I calculated the elastic constant C11 and volume per atom of 12 crystals of space group P4/mmm with MACE-MPA-0, running MACE 0.3.16, and set out the values in the table below.

```
crystal	C11 (GPa)	volume per atom (Å³)
Ga6AgPd	58	18.860
YPtSn2	111	22.284
Ti4NiCu5	133	13.976
Cs2LaTa2O8	168	17.986
BeNiCu2	207	10.669
TiTaCo2	242	13.854
Ba2NbGaO6	259	13.875
AlCoBi2O6	262	11.134
Sr2HfMnO6	306	13.004
ZnCr6GeC2	337	11.401
Cr6IrRuN2	432	10.808
HfTi2MoN4	440	10.433
```

Of the crystals in the table, YPtSn2 has the largest volume per atom, 22.284 Å³, and HfTi2MoN4 the smallest, 10.433 Å³. There is a tendency, though not a strict one, for the elastic constant C11 to decrease as the volume per atom increases. A counterexample: Sr2HfMnO6 (volume per atom 13.004 Å³, elastic constant C11 306 GPa) and BeNiCu2 (volume per atom 10.669 Å³, elastic constant C11 207 GPa). The volume per atom of Sr2HfMnO6 is larger, yet its elastic constant C11 is higher.